**Computed longitudinal speed of sound, Poisson's ratio and mean nearest-neighbour distance across crystals that contain titanium**

The table below lists the longitudinal speed of sound, Poisson's ratio and mean nearest-neighbour distance of 13 crystals that contain titanium, calculated with SevenNet-0 in SevenNet.

```
crystal	longitudinal speed of sound (km/s)	Poisson's ratio	mean nearest-neighbour distance (Å)
BaSrHfTiO6 (Cm)	5.908	0.25	2.1176
Sr2TiNbO6 (Fm-3m)	7.076	0.29	2.1629
BaSrTiRuO6 (P4/mmm)	6.384	0.29	2.1482
YTi2CuO6 (Pmn2_1)	5.709	0.32	1.9176
ZrTiNbO6 (P3m1)	7.490	0.32	2.1217
Hf2TiVO8 (P2/m)	6.911	0.33	1.9910
TiCrC2 (R-3m)	8.514	0.33	2.0720
TiNiSi (P-62m)	6.857	0.34	2.4143
Ti4Ga2Fe5Co (Amm2)	5.517	0.36	2.4912
HfTiW2Si4 (Pmm2)	5.249	0.39	2.5926
TiSiO4 (Fmmm)	8.305	0.41	1.6903
HfTiCu3 (P2_1/m)	4.272	0.41	2.6091
Ti3Mo2 (R-3m)	5.545	0.42	2.7124
```

- Crystals with a larger mean nearest-neighbour distance mostly have a lower longitudinal speed of sound, though not in every case.
- One exception: Sr2TiNbO6 has the larger mean nearest-neighbour distance (2.1629 Å against 1.9176 Å for YTi2CuO6), yet its longitudinal speed of sound (7.076 km/s) is higher than that of YTi2CuO6 (5.709 km/s).
- Of all entries, Ti3Mo2 has the largest mean nearest-neighbour distance at 2.7124 Å, while TiSiO4 has the smallest at 1.6903 Å.